**Results for crystals that contain aluminium: effective electron mass, effective hole mass and band gap**

The table lists the effective electron mass, effective hole mass and band gap of 12 crystals that contain aluminium, which we calculate with optB88-vdW in CP2K. We relax the crystal structures with PBEsol before these calculations. Unlike the other columns, the mean atomic mass follows directly from the formula.

| crystal | structure | electron mass (mₑ) | hole mass (mₑ) | mean atomic mass (u) | band gap (eV) |
|---|---|---|---|---|---|
| GaAlAs2 | P-4m2 | 0.08 | 0.158 | 61.6 | 1.04 |
| Al5InSb6 | P31m | 0.16 | 0.190 | 81.7 | 0.98 |
| Al5Sb3As2 | I-4m2 | 0.15 | 0.203 | 65.0 | 0.92 |
| Sc2AlN3 | I4/mmm | 0.22 | 0.347 | 26.5 | 0.30 |
| Al6P5N | P31m | 0.39 | 0.447 | 27.6 | 1.65 |
| AlP | wurtzite | 0.32 | 0.459 | 29.0 | 2.10 |
| Al2In3BN6 | Cm | 0.18 | 0.575 | 41.1 | 1.02 |
| Al2GaInBN5 | R3m | 0.29 | 0.670 | 31.9 | 1.14 |
| YAlGa2N4 | R3m | 0.33 | 0.670 | 38.9 | 0.87 |
| AlN | wurtzite | 0.32 | 0.696 | 20.5 | 4.43 |
| Sc3Al2BN6 | Cm | 0.88 | 1.291 | 23.6 | 2.25 |
| LiAlO2 | P4_12_12 | 0.48 | 2.568 | 16.5 | 4.81 |

LiAlO2 has the largest effective hole mass in the table, 2.568 mₑ, and GaAlAs2 has the smallest effective hole mass, 0.158 mₑ. Sorting the rows by effective electron mass shows that the effective hole mass mostly grows along with it, so a larger effective electron mass tends to mean a larger effective hole mass. The tendency does not hold for Al6P5N and Al2GaInBN5. Although Al6P5N has the larger effective electron mass of the two, 0.39 mₑ against 0.29 mₑ, its effective hole mass of 0.447 mₑ is smaller than the 0.670 mₑ of Al2GaInBN5.